## Table of density, volume per atom and formation energy for crystals that contain mercury

This page collects the density, volume per atom and formation energy of 10 crystals that contain mercury, as calculated with PBEsol in GPAW 26.7.0. The mean atomic mass depends only on the formula, so it is not an outcome of the calculations.

```
crystal,structure,density (g/cm³),volume per atom (Å³),formation energy (eV/atom),mean atomic mass (u)
Mg2ZnHgO4,P4mm,6.96,11.29,-1.679,47
K2HgBiF6,Fm-3m,4.75,21.02,-2.130,60
Zn2HgSeS2,Imm2,5.96,22.05,-0.580,79
Cd5HgTe3Se3,Cm,6.16,31.04,-0.406,115
HgSnSe2,P-4m2,6.02,32.89,-0.134,119
Ag2HgGe,F-43m,10.96,18.52,0.173,122
CdHg2Se3,Cm,7.23,28.71,-0.340,125
YHg,R-3m,8.96,26.83,-0.436,145
BaSrHgBi2,P3m1,7.72,36.29,-0.704,169
HgPbBi2,P3m1,8.88,38.59,0.213,206
```

There is a general tendency here: where the volume per atom is larger, the mean atomic mass is usually higher as well. This does not hold for HgSnSe2 and YHg. The volume per atom of HgSnSe2 is larger (32.89 Å³ against 26.83 Å³), but its mean atomic mass of 119 u is lower than the 145 u of YHg. In this set, Mg2ZnHgO4 has the smallest volume per atom, at 11.29 Å³, and HgPbBi2 the largest volume per atom, at 38.59 Å³.